# Calculated band gaps of crystals that contain indium

The table lists the band gaps of 10 crystals that contain indium, calculated with HSE06 in PySCF 2.15.1. The crystal structures were relaxed beforehand with PBEsol. Unlike the other columns, the mean atomic mass comes from the formula alone and was not calculated.

```
crystal      structure  mean atomic mass (u)  band gap (eV)
Ga3InSb4         P-4m2                101.38          0.479
Al2In2Sb3As       Amm2                 90.48          0.559
AlIn2SbAs2        Imm2                 88.04          0.599
In3SbP2           P3m1                 88.03          0.000
AlGaIn2As4          Pm                 78.25          0.869
InS               Pnnm                 73.44          1.530
Al2InSbAs2       I-4m2                 73.40          1.336
LiInSe2           P3m1                 69.93          0.909
ScInAg2O4        P-3m1                 54.94          1.734
InAlN2            P3m1                 42.45          2.053
```

On the whole, the mean atomic mass and the band gap move in opposite directions: where the mean atomic mass is higher, the band gap is mostly smaller. The trend does not hold for Al2In2Sb3As and In3SbP2. Although Al2In2Sb3As has the higher mean atomic mass, 90.48 u compared with 88.03 u, its band gap of 0.559 eV is larger than that of In3SbP2, 0.000 eV. Among the crystals, 5 contain antimony. Their mean band gap is 0.595 eV, while the other crystals have a mean of 1.419 eV.